The following table summarises the c-axis product of resistivity and mean free path, elastic constant C11 and c-axis phonon-limited resistivity at 300 K of 14 crystals that contain nitrogen, each calculated with PBEsol as implemented in the unnamed plane-wave code. These calculations say nothing about whether each crystal can be made. Some of them exist only on paper so far.

```
crystal   structure  c-axis product of resistivity and mean free path (×10⁻¹⁶ Ω m²)  C11 (GPa)  c-axis phonon-limited resistivity at 300 K (μΩ cm)
HfTiN2        P-6m2                                                             8.3        541                                               10.89
ZrHfN2       P4/mmm                                                             6.5        488                                               11.01
VWN2          P-6m2                                                             7.2        710                                               11.05
Ta2NbN3         P-6                                                            35.7        541                                               11.41
TaNbN          P3m1                                                             9.5        462                                               11.89
TaVN           P3m1                                                             9.5        487                                               12.86
Ti3C2N       I4/mmm                                                            11.5        545                                               12.97
Ta2Nb2CN       P3m1                                                            10.3        458                                               16.57
Ta2VN3          P-6                                                            33.7        525                                               20.11
TaWN           P3m1                                                             5.4        445                                               27.99
Hf2TaC2N       P3m1                                                            14.3        529                                               30.86
Ta2MoN3         P-6                                                            14.1        475                                               47.18
Zr2Ta2CN       P3m1                                                            21.4        378                                              104.01
Nb2AlN         R-3m                                                            33.3        230                                              199.84
```

In most cases, a higher c-axis phonon-limited resistivity at 300 K goes together with a lower elastic constant C11. The trend does not hold for Ti3C2N and ZrHfN2. Although Ti3C2N has the higher c-axis phonon-limited resistivity at 300 K of the two (12.97 μΩ cm against 11.01 μΩ cm), its elastic constant C11 is higher than that of ZrHfN2 (545 GPa against 488 GPa). Here, too, the tendency does not hold for Hf2TaC2N compared with TaNbN. With 30.86 μΩ cm, Hf2TaC2N has the higher c-axis phonon-limited resistivity at 300 K of the two (against 11.89 μΩ cm for TaNbN), but its elastic constant C11, 529 GPa, is higher than that of TaNbN, 462 GPa. Although the c-axis phonon-limited resistivity at 300 K of ZrHfN2 (11.01 μΩ cm) is close to that of VWN2 (11.05 μΩ cm), the two differ clearly in elastic constant C11, with 488 GPa and 710 GPa.